### Table of calculated surface energy, work function and maximum atomic spin moment: films that contain cobalt

The surface energy, work function and maximum atomic spin moment of 9 films that contain cobalt are listed in the table below. All values were calculated with LDA in SIESTA.

```
crystal        crystal structure    film  surface energy (J/m²)  work function (eV)  max. spin moment of an atom (μB)
Fe4Co(001)                I4/mmm  14.1 Å                    3.6                 3.9                             2.897
CoNi(11-20)              WC type   6.1 Å                    3.5                 4.5                             1.870
MnCoNi2(110)                Pmmm   3.9 Å                    2.9                 5.1                             3.169
CoCu(11-20)              WC type   4.9 Å                    2.9                 4.6                             1.724
FeCoNi(100)                 C2/m   5.9 Å                    2.9                 5.1                             1.907
CoNi2(0001)            CdI2 type  18.0 Å                    2.8                 5.0                             1.596
CdCoIrSi(110)               P4mm   4.0 Å                    2.2                 4.8                             1.089
CoNiPd2(110)                Pmmm   4.3 Å                    2.2                 5.4                             1.922
Co3Se4(001)                 C2/m  10.6 Å                    1.4                 5.2                             0.004
```

Values of the work function range from 3.9 eV for Fe4Co(001) to 5.4 eV for CoNiPd2(110). In most cases, the work function is smaller where the surface energy is higher. The tendency does not hold for MnCoNi2(110) and CdCoIrSi(110). With a surface energy of 2.9 J/m², MnCoNi2(110) exceeds CdCoIrSi(110) (2.2 J/m²), but its work function, 5.1 eV, is larger than that of CdCoIrSi(110), 4.8 eV.